Volume per atom and density of crystals that contain thallium: calculated values

In the table, calculated values of the volume per atom and density are given for 7 crystals that contain thallium. The calculations were performed with the chgnet package at the CHGNet 0.3.0 level. Unlike the other quantities, the mean atomic mass follows from the composition alone and was not obtained from the calculations.

```
crystal             mean atomic mass (u)  volume per atom (Å³)  density (g/cm³)
TlCl (zinc blende)                 119.9                46.825            4.253
RbTl2Bi (Heusler)                  175.8                36.048            8.098
La3Tl (Cu3Au type)                 155.3                32.889            7.840
TlF (zinc blende)                  111.7                30.016            6.179
TlSbO3 (R-3)                        74.8                17.250            7.203
AlTlBi2O6 (P4/mmm)                  74.5                13.472            9.187
AlTlH4 (I4/mcm)                     39.2                11.701            5.567
```

Where the volume per atom is larger, the mean atomic mass is mostly higher too. A departure from this tendency is seen for TlCl and RbTl2Bi. Although the volume per atom of TlCl (46.825 Å³) is larger than that of RbTl2Bi (36.048 Å³), its mean atomic mass is lower, at 119.9 u against 175.8 u. The largest volume per atom in the table is found for TlCl (46.825 Å³), and the smallest for AlTlH4 (11.701 Å³).